Below are 9 crystals of two elements. For each one, the table gives mean nearest-neighbour distance, density and formation energy. The values come from PET-OMat-S calculations in UPET 0.3.1.

```
crystal    structure  mean nearest-neighbour distance (Å)  density (g/cm³)  formation energy (eV/atom)
Li3La          Fm-3m                               3.2261             2.57                        0.19
MgCd         WC type                               3.0709             5.16                       −0.07
Zr10Sn7        P-31m                               2.9151             7.45                       −0.59
AlRh            R-3m                               2.5871             7.57                       −0.73
NiCu            C2/m                               2.4698             9.07                        0.02
SnS2           I-42d                               2.4316             3.27                       −0.33
FeSi2       fluorite                               2.3389             4.72                       −0.25
TiB             Pnma                               2.0777             4.56                       −0.84
TiN      zinc blende                               1.9924             4.22                       −1.49
```

The highest formation energy in the table belongs to Li3La. The lowest belongs to TiN. Formation energy and mean nearest-neighbour distance tend to go together. Where the formation energy is higher, the mean nearest-neighbour distance is usually larger too. Compare FeSi2 with AlRh. FeSi2 has the higher formation energy: −0.25 eV/atom against −0.73 eV/atom. Its mean nearest-neighbour distance is smaller, though: 2.3389 Å against 2.5871 Å.